Calculated values of maximum atomic spin moments are tabulated for 12 crystals of space group I4/mmm that contain oxygen. The method is r2SCAN and the program VASP. Structural relaxation had been carried out beforehand with PBE+U. Unlike the other columns, the mean atomic mass comes directly from the formula.

| crystal | mean atomic mass (u) | max. spin moment of an atom (μB) |
|---|---|---|
| Li3Ni2O2F3 | 23 | 1.6 |
| Na2Y2Mn3O10 | 32 | 2.8 |
| La2Cr3Cu2O10 | 42 | 2.7 |
| BaSr2Cr2O6 | 47 | 2.8 |
| Sr5Mn2BiO10 | 51 | 3.3 |
| Sr2NbVO6 | 42 | 1.7 |
| Ba3Co2O6 | 57 | 2.8 |
| Ba3Mn2O7 | 53 | 3.0 |
| CdCo6O8 | 40 | 2.5 |
| Sr5Co2RuO10 | 45 | 2.3 |
| Na2La2V3O10 | 37 | 1.0 |
| Ba5Mn3O10 | 56 | 4.0 |

- Where the mean atomic mass is higher, the maximum atomic spin moment is mostly larger too.
- Sr5Co2RuO10 and Na2Y2Mn3O10 go against this: Sr5Co2RuO10 has the higher mean atomic mass (45 u against 32 u), yet its maximum atomic spin moment is smaller (2.3 μB against 2.8 μB).
- The largest maximum atomic spin moment belongs to Ba5Mn3O10 (4.0 μB) and the smallest to Na2La2V3O10 (1.0 μB).
- The mean maximum atomic spin moment is 3.3 μB over the 4 crystals that contain manganese and 2.2 μB over the remainder.